Maximum zone-centre phonon frequency without LO shift, lattice parameter c and mean nearest-neighbour distance for a set of crystals with the wurtzite structure

Calculations with revPBE+D3 in SIESTA 5.4.2 were performed for 7 crystals with the wurtzite structure, and the resulting maximum zone-centre phonon frequency without LO shift, lattice parameter c and mean nearest-neighbour distance are collected in the table below.

| crystal | max. phonon at Γ, no LO shift (cm⁻¹) | c (Å) | mean nearest-neighbour distance (Å) |
|---|---|---|---|
| BN | 1125.9 | 4.21 | 1.564 |
| HgS | 291.4 | 6.65 | 2.544 |
| ZnO | 519.5 | 5.27 | 2.002 |
| HgSe | 179.5 | 6.90 | 2.665 |
| HgTe | 147.6 | 7.50 | 2.833 |
| ZnS | 349.2 | 6.24 | 2.336 |
| ZnSe | 226.0 | 6.57 | 2.467 |

When the crystals are sorted by mean nearest-neighbour distance, they stand in exactly the same order as when sorted by lattice parameter c. The smallest lattice parameter c is obtained for BN, with 4.21 Å, and the largest for HgTe, with 7.50 Å.